Here we collect the maximum atomic spin moment, change in volume per atom, distance to the site's neighbours and maximum gap near the Fermi level of 9 point defects in crystals that contain lithium. The values come from calculations with HSE06, run in the unnamed code.

| crystal | crystal structure | defect | max. spin moment of an atom (μB) | change in volume (%) | mean distance to neighbours (Å) | max. gap near the Fermi level (eV) |
|---|---|---|---|---|---|---|
| LiLa2FeO6 | R-3 | Ru-doped, cell of 40 atoms | 2.7 | 1.931 | 1.923 | 2.36 |
| LiRuBi2O6 | P2_1/c | Sn-doped, cell of 40 atoms | 1.7 | -0.016 | 2.347 | 1.34 |
| Li2O | Pnma | Ni-doped, cell of 48 atoms | 0.9 | 1.142 | 2.169 | 4.24 |
| LiTaO3 | R3c | 12.5% Ga | 0.6 | -0.228 | 1.969 | 2.95 |
| LiH3C3N3ClO3 | R3m | Se-doped, cell of 56 atoms | 0.4 | 3.605 | 2.163 | 2.69 |
| LiNbO3 | R3c | Se-doped, cell of 40 atoms | 0.2 | 0.166 | 2.015 | 2.13 |
| LiC2O2 | C2/m | P-doped, cell of 50 atoms | 0.1 | 3.507 | 1.513 | 1.88 |
| Li7TaO6 | R3 | Zn-doped, cell of 28 atoms | 0.1 | 4.907 | 2.158 | 3.58 |
| LiO | P6_3/mmc | Zn-doped, cell of 72 atoms | 0.1 | 1.353 | 2.132 | 3.14 |

The maximum atomic spin moment and the distance to the site's neighbours appear unrelated in this table.